## Calculated minimum optical phonon frequency, maximum zone-centre phonon frequency without LO shift and density of crystals of space group R3m

We calculated the minimum optical phonon frequency, maximum zone-centre phonon frequency without LO shift and density of 12 crystals of space group R3m. The method was MACE-MPA-0+D3(BJ), and the runs were done in MACE. Keep in mind that the mean atomic mass is not computed. It is fixed by the formula.

```json
[
  {"crystal": "B2SbP", "mean atomic mass (u)": 43.59, "min. optical phonon at Γ (cm⁻¹)": 123.2, "max. phonon at Γ, no LO shift (cm⁻¹)": 569.83, "density (g/cm³)": 4.920},
  {"crystal": "Al7Sb3As4", "mean atomic mass (u)": 60.99, "min. optical phonon at Γ (cm⁻¹)": 31.7, "max. phonon at Γ, no LO shift (cm⁻¹)": 360.37, "density (g/cm³)": 4.038},
  {"crystal": "Sb4Te3S3", "mean atomic mass (u)": 96.60, "min. optical phonon at Γ (cm⁻¹)": 24.9, "max. phonon at Γ, no LO shift (cm⁻¹)": 255.71, "density (g/cm³)": 5.824},
  {"crystal": "As4Te3S3", "mean atomic mass (u)": 77.87, "min. optical phonon at Γ (cm⁻¹)": 13.6, "max. phonon at Γ, no LO shift (cm⁻¹)": 278.67, "density (g/cm³)": 5.249},
  {"crystal": "Li3NbTe3Se", "mean atomic mass (u)": 71.94, "min. optical phonon at Γ (cm⁻¹)": 23.0, "max. phonon at Γ, no LO shift (cm⁻¹)": 416.75, "density (g/cm³)": 3.775},
  {"crystal": "Y2GaInN4", "mean atomic mass (u)": 52.30, "min. optical phonon at Γ (cm⁻¹)": 49.4, "max. phonon at Γ, no LO shift (cm⁻¹)": 540.60, "density (g/cm³)": 6.798},
  {"crystal": "Bi4Te3S3", "mean atomic mass (u)": 131.49, "min. optical phonon at Γ (cm⁻¹)": 20.4, "max. phonon at Γ, no LO shift (cm⁻¹)": 263.19, "density (g/cm³)": 7.386},
  {"crystal": "MgScGaO4", "mean atomic mass (u)": 29.00, "min. optical phonon at Γ (cm⁻¹)": 115.2, "max. phonon at Γ, no LO shift (cm⁻¹)": 634.36, "density (g/cm³)": 4.234},
  {"crystal": "BiSb3Te5Se", "mean atomic mass (u)": 129.12, "min. optical phonon at Γ (cm⁻¹)": 23.6, "max. phonon at Γ, no LO shift (cm⁻¹)": 181.18, "density (g/cm³)": 6.871},
  {"crystal": "SiPbAs2", "mean atomic mass (u)": 96.28, "min. optical phonon at Γ (cm⁻¹)": -28.0, "max. phonon at Γ, no LO shift (cm⁻¹)": 373.89, "density (g/cm³)": 5.872},
  {"crystal": "ZnHgTeSe", "mean atomic mass (u)": 118.14, "min. optical phonon at Γ (cm⁻¹)": 26.0, "max. phonon at Γ, no LO shift (cm⁻¹)": 171.50, "density (g/cm³)": 6.798},
  {"crystal": "AlInSbP", "mean atomic mass (u)": 73.63, "min. optical phonon at Γ (cm⁻¹)": 49.2, "max. phonon at Γ, no LO shift (cm⁻¹)": 427.77, "density (g/cm³)": 4.533}
]
```

B2SbP has the highest minimum optical phonon frequency here, 123.2 cm⁻¹. SiPbAs2 has the lowest, -28.0 cm⁻¹. The minimum optical phonon frequency and the mean atomic mass tend to go opposite ways. A higher minimum optical phonon frequency usually comes with a lower mean atomic mass. There can be exceptions. Compare BiSb3Te5Se with As4Te3S3. The minimum optical phonon frequency is 23.6 cm⁻¹ for BiSb3Te5Se and 13.6 cm⁻¹ for As4Te3S3. The mean atomic mass is 129.12 u for BiSb3Te5Se and 77.87 u for As4Te3S3. So here the trend breaks, since the mean atomic mass of BiSb3Te5Se is higher. Here is how to read a minus sign in this table. It marks an imaginary phonon frequency. An imaginary frequency means the structure is not stable in this form.